Crystals that contain oxygen and their band gap and volume per atom

So what's in the table: 18 crystals that contain oxygen, with band gap and volume per atom for each, worked out using LDA in the unnamed plane-wave code.

```
crystal     structure  band gap (eV)  volume per atom (Å³)
LaRuPO         P4/nmm           0.00                 16.52
CoO         rock salt           0.00                  8.47
CuO              Cccm           0.00                 10.28
NiO2            P-3m1           0.77                  9.27
ZnO          P4_2/mnm           0.78                 11.85
SnO2           P6_422           2.03                 22.02
KCdCO3F         P-6m2           2.04                 13.15
BiBrO          P4/nmm           2.04                 19.82
ZnO2             Pa-3           2.34                  9.23
Zn3Sb4O6F6      I-43m           2.70                 13.66
MgO2           I4/mcm           2.95                  8.27
MgO2             Pa-3           4.13                  9.07
Al2O3          Cmc2_1           4.28                 12.88
MgPH6NO5       Pmn2_1           5.24                  7.99
SiO2             Imma           5.43                 18.32
SiO2            Im-3m           5.51                 19.66
SiO2             Ama2           5.63                 14.94
SiO2           P6_522           5.66                 17.81
```

As far as this table goes, volume per atom and band gap look unrelated. Of all the crystals listed, SnO2 comes out with the largest volume per atom, 22.02 Å³, while MgPH6NO5 has the smallest, 7.99 Å³.